The following 10 crystals of space group P6/mmm are shown with density and volume per atom. The calculations used PBE and were run in VASP. The mean atomic mass is fixed by the formula. It is not an output of the calculations.

| crystal | density (g/cm³) | mean atomic mass (u) | volume per atom (Å³) |
|---|---|---|---|
| Cs2TaGa | 4.21 | 129.1 | 50.98 |
| Pr4Hg | 5.12 | 152.8 | 49.52 |
| Rb3Ru | 3.49 | 89.4 | 42.52 |
| Pb4H | 8.52 | 166.0 | 32.34 |
| Dy2Ti | 8.03 | 124.3 | 25.70 |
| Si3Bi | 5.63 | 73.3 | 21.62 |
| TiGeSe4 | 6.03 | 72.7 | 20.03 |
| TiTa | 10.07 | 114.4 | 18.86 |
| TiNb2As3 | 6.75 | 76.4 | 18.79 |
| ZrRu4Si | 9.45 | 87.3 | 15.33 |

- At 10.07 g/cm³, the density of TiTa is the highest here. The density of Rb3Ru, 3.49 g/cm³, is the lowest.
- The volume per atom and the density tend to run opposite. A larger volume per atom usually comes with a lower density.
- Pb4H and TiGeSe4 go against this. The volume per atom of Pb4H is larger, 32.34 Å³ against 20.03 Å³. Yet its density is higher, 8.52 g/cm³ against 6.03 g/cm³.
- The mean atomic mass of Pb4H is 166.0 u. That of TiGeSe4 is 72.7 u. This difference makes Pb4H denser, even with its larger volume per atom. Density is mean atomic mass over volume per atom.
- Compare TiTa and TiNb2As3. Their volume per atom is almost equal (18.86 Å³ and 18.79 Å³), but their density is not (10.07 g/cm³ and 6.75 g/cm³).